Density of states near the Fermi level and work function calculated for films that contain nickel

This table reports the density of states near the Fermi level and work function of 7 films that contain nickel, calculated with WC using SIESTA. For every crystal, the structure entering these calculations had first been relaxed with r2SCAN.

| crystal | crystal structure | film | DOS within 0.2 eV of the Fermi level (states/eV per atom) | work function (eV) |
|---|---|---|---|---|
| La2InNi2(100) | P4/mbm | 11.3 Å | 0.795 | 2.127 |
| Ni3Ge(311) | Cu3Au type | 5.3 Å | 1.043 | 4.367 |
| Ni3Sn(10-10) | P6_3/mmc | 13.6 Å | 0.925 | 4.391 |
| GaNi7P2(100) | I4/mmm | 5.4 Å | 0.605 | 4.422 |
| HfCoNiSi2(010) | C2/m | 5.5 Å | 0.914 | 4.460 |
| Al3NiPt(11-20) | P3m1 | 6.2 Å | 0.379 | 4.521 |
| AlGaNi2(110) | Heusler | 6.1 Å | 0.527 | 4.676 |

Of all entries, La2InNi2(100) has the smallest work function at 2.127 eV, whereas AlGaNi2(110) reaches 4.676 eV, the largest work function listed. Moving to entries with a larger work function, one usually finds that the density of states near the Fermi level is lower. This does not hold for Ni3Sn(10-10) compared with La2InNi2(100). With a larger work function, 4.391 eV versus 2.127 eV, Ni3Sn(10-10) nonetheless has a higher density of states near the Fermi level, 0.925 states/eV per atom versus 0.795 states/eV per atom. Close agreement in work function between Ni3Ge(311) (4.367 eV) and GaNi7P2(100) (4.422 eV) is not matched by their density of states near the Fermi level, which is 1.043 states/eV per atom and 0.605 states/eV per atom.